For 8 crystals of space group Pm-3m I computed the Debye temperature and longitudinal speed of sound with PBE. The calculations were carried out in the unnamed plane-wave code, and the table summarizes the results.

```
crystal  elastic Debye temperature (K)  longitudinal speed of sound (km/s)
Y4Bi3Sb                            222                               3.679
Sn4As3P                            269                               4.198
Lu3ScS4                            305                               4.622
Ta4Si3C                            381                               5.263
LuSc3S4                            409                               5.841
Hf4C3N                             548                               6.234
Sc4C3N                             692                               8.588
Sc3HfN4                            738                               8.191
```

Of the crystals in the table, Sc3HfN4 has the highest Debye temperature, 738 K, and Y4Bi3Sb has the lowest, 222 K. On the whole, the Debye temperature rises with the longitudinal speed of sound: where the longitudinal speed of sound is higher, the Debye temperature is mostly higher too.

The trend breaks down for Sc4C3N relative to Sc3HfN4. Its longitudinal speed of sound is higher, at 8.588 km/s against 8.191 km/s, but its Debye temperature is lower, at 692 K against 738 K. The mean Debye temperature is 659 K among the 3 crystals that contain nitrogen and 317 K among those that do not.